### Calculated Grüneisen parameter, Poisson's ratio, elastic constant C44 and lattice parameter a of crystals of space group P-62m

The following table reports calculated Grüneisen parameter, Poisson's ratio, elastic constant C44 and lattice parameter a for 6 crystals of space group P-62m, obtained with PBEsol in VASP.

<table>
<tr><th>crystal</th><th>Grüneisen parameter at 300 K</th><th>Poisson's ratio</th><th>C44 (GPa)</th><th>a (Å)</th></tr>
<tr><td>NaSrP</td><td>1.41</td><td>0.20</td><td>33.15</td><td>7.604</td></tr>
<tr><td>SrP</td><td>1.23</td><td>0.26</td><td>32.57</td><td>8.001</td></tr>
<tr><td>Ru2Si</td><td>2.02</td><td>0.32</td><td>155.38</td><td>6.034</td></tr>
<tr><td>BaNaP</td><td>1.38</td><td>0.23</td><td>28.13</td><td>7.884</td></tr>
<tr><td>NaCaP</td><td>1.48</td><td>0.21</td><td>34.75</td><td>7.348</td></tr>
<tr><td>SrAs</td><td>1.27</td><td>0.26</td><td>29.89</td><td>8.255</td></tr>
</table>

Among the crystals considered, Ru2Si has the largest Grüneisen parameter (2.02), whereas SrP has the smallest Grüneisen parameter (1.23). In general, the lattice parameter a decreases as the Grüneisen parameter increases, so that a larger Grüneisen parameter mostly goes with a smaller lattice parameter a. This trend is not without exceptions. SrAs has a larger Grüneisen parameter than SrP (1.27 against 1.23), yet its lattice parameter a is larger (8.255 Å against 8.001 Å). Averaged over the 3 crystals that contain strontium, the Grüneisen parameter is 1.30, against 1.63 for the others.